**Table of surface energy and density of states near the Fermi level for films that contain rhodium**

VASP 6.6.1 was used to calculate surface energy and density of states near the Fermi level at the PBEsol level for 10 films that contain rhodium, and the table reports the values obtained.

| crystal | crystal structure | film | surface energy (J/m²) | DOS within 0.2 eV of the Fermi level (states/eV per atom) |
|---|---|---|---|---|
| RhTe2(100) | Pnnm | 8.1 Å | 1.0 | 0.64 |
| Li2GaRh(110) | F-43m | 4.2 Å | 1.0 | 0.45 |
| La2CdRh2(100) | P4/mbm | 11.4 Å | 1.1 | 0.59 |
| LiAl2Rh(110) | Heusler | 6.4 Å | 1.5 | 0.47 |
| AlRh3(0001) | P6_3/mmc | 6.5 Å | 2.1 | 1.33 |
| RhGe(100) | Pnma | 8.5 Å | 2.3 | 0.66 |
| PtRh(11-20) | R-3m | 5.4 Å | 2.6 | 2.01 |
| CoRh(11-20) | R-3m | 7.8 Å | 2.6 | 1.52 |
| Rh3W(0001) | P6_3/mmc | 6.5 Å | 2.8 | 1.36 |
| TiRh2W(110) | P4/mmm | 5.9 Å | 2.8 | 0.96 |

Crystals with a higher density of states near the Fermi level mostly have a higher surface energy as well. Compare RhTe2(100) (density of states near the Fermi level 0.64 states/eV per atom, surface energy 1.0 J/m²) with LiAl2Rh(110) (density of states near the Fermi level 0.47 states/eV per atom, surface energy 1.5 J/m²). Here the crystal with the higher density of states near the Fermi level has the lower surface energy.